We use VASP with PBEsol to calculate the band gap, bulk modulus, minimum optical phonon frequency and mean nearest-neighbour distance of 8 crystals of space group I-4m2 that contain phosphorus. The table shows the results.

| crystal | band gap (eV) | bulk modulus (GPa) | min. optical phonon at Γ (cm⁻¹) | mean nearest-neighbour distance (Å) |
|---|---|---|---|---|
| InB2PN2 | 0.000 | 188.74 | 158.00 | 1.818 |
| Al2GaP3 | 1.454 | 86.17 | 107.12 | 2.364 |
| Lu2AsPO8 | 4.188 | 156.74 | 100.12 | 1.727 |
| Al2GaSbP2 | 0.905 | 72.17 | 70.50 | 2.433 |
| Ga2InB2P5 | 0.364 | 103.19 | 66.63 | 2.180 |
| Al3Sb2P | 0.770 | 62.31 | 57.46 | 2.540 |
| Ga2In3P5 | 0.860 | 72.84 | 52.55 | 2.456 |
| AlB2Sb2P | 0.000 | 88.95 | 38.09 | 2.231 |

Most crystals follow one pattern here: the larger the mean nearest-neighbour distance, the lower the bulk modulus. InB2PN2 does not follow this trend. Its mean nearest-neighbour distance is larger than that of Lu2AsPO8 (1.818 Å against 1.727 Å), but its bulk modulus is higher (188.74 GPa against 156.74 GPa). Of all the crystals here, Al3Sb2P shows the largest mean nearest-neighbour distance, at 2.540 Å, while Lu2AsPO8 shows the smallest mean nearest-neighbour distance, at 1.727 Å. Measured band gaps are usually larger than those that PBEsol predicts.